**Computed formation energy and mean nearest-neighbour distance across crystals of space group C2/m**

Calculations with r2SCAN, carried out in VASP, give the formation energy and mean nearest-neighbour distance of the 8 crystals of space group C2/m listed below. As for the mean atomic mass, it follows from the formula rather than from the calculations. These calculations leave open whether each crystal can be made. Several may exist only on paper.

| crystal | formation energy (eV/atom) | mean nearest-neighbour distance (Å) | mean atomic mass (u) |
|---|---|---|---|
| HfSi3O8 | -3.0254 | 1.8047 | 32.6 |
| Hf2Zn2GeO8 | -2.5849 | 1.9562 | 53.0 |
| BaSbO3 | -2.2717 | 2.1962 | 61.4 |
| Li3In2CoO6 | -1.8782 | 2.0188 | 33.8 |
| Mg6Si2SO | -0.7893 | 2.2825 | 25.0 |
| Ge7TeSe6 | -0.1119 | 2.7642 | 79.3 |
| Ta6WGe7 | 0.0630 | 2.6247 | 127.0 |
| ZrAl5C6 | 0.2322 | 2.1219 | 24.8 |

Of all the entries, Ge7TeSe6 reaches the largest mean nearest-neighbour distance and HfSi3O8 the smallest mean nearest-neighbour distance, at 2.7642 Å and 1.8047 Å respectively. A tendency can be seen for the mean nearest-neighbour distance to be larger in crystals whose formation energy is higher. Compared with Mg6Si2SO, ZrAl5C6 has the higher formation energy (0.2322 eV/atom against -0.7893 eV/atom). Even so, its mean nearest-neighbour distance is smaller: 2.1219 Å against 2.2825 Å.